This entry collects 11 point defects in crystals that contain oxygen. For each one, the change in volume per atom and distance to the site's neighbours were calculated with PET-OMat-S+D3(BJ), and the runs were done in UPET.

```
crystal    crystal structure                                                             defect  change in volume (%)  mean distance to neighbours (Å)
PbTiO3                  P4mm                                         Se-doped, cell of 30 atoms                 −0.43                           2.5199
Li2GeO3               Cmc2_1                                          F-doped, cell of 36 atoms                 −0.04                           2.0006
Sr2CrClO4               Pbcm                                         Te-doped, cell of 32 atoms                  0.24                           3.5726
LaVO4               I4_1/amd                                                            4.17% N                  0.32                           1.7214
TaAlO4                  Cmmm                                         Hf-doped, cell of 24 atoms                  1.15                           2.0588
ZnGeO3                   R-3                                         In-doped, cell of 40 atoms                  1.34                           2.0950
ZrTiO4                 I-4m2  Nb-doped, −1% biaxial strain in the (001) plane, cell of 30 atoms                  1.41                           2.0142
Ba2HfTiO6               Amm2                                                            16.7% N                  1.52                           2.0947
ZrHfO4                 P-4m2                                         Bi-doped, cell of 24 atoms                  2.72                           2.2282
SnO2                P4_2/mnm                                         As-doped, cell of 24 atoms                  6.65                           2.5020
LuAlO3                   R3c                                                             25% Cd                 12.03                           2.2364
```

At 3.5726 Å, Te-doped Sr2CrClO4 tops the table in distance to the site's neighbours, while LaVO4 with 4.17% N sits at the bottom with 1.7214 Å. The change in volume per atom does not appear to depend in any clear way on the distance to the site's neighbours for these crystals. With a distance to the site's neighbours of 2.2282 Å, Bi-doped ZrHfO4 is close to LuAlO3 with 25% Cd at 2.2364 Å. Their changes in volume per atom are not close, though, at 2.72 % and 12.03 %.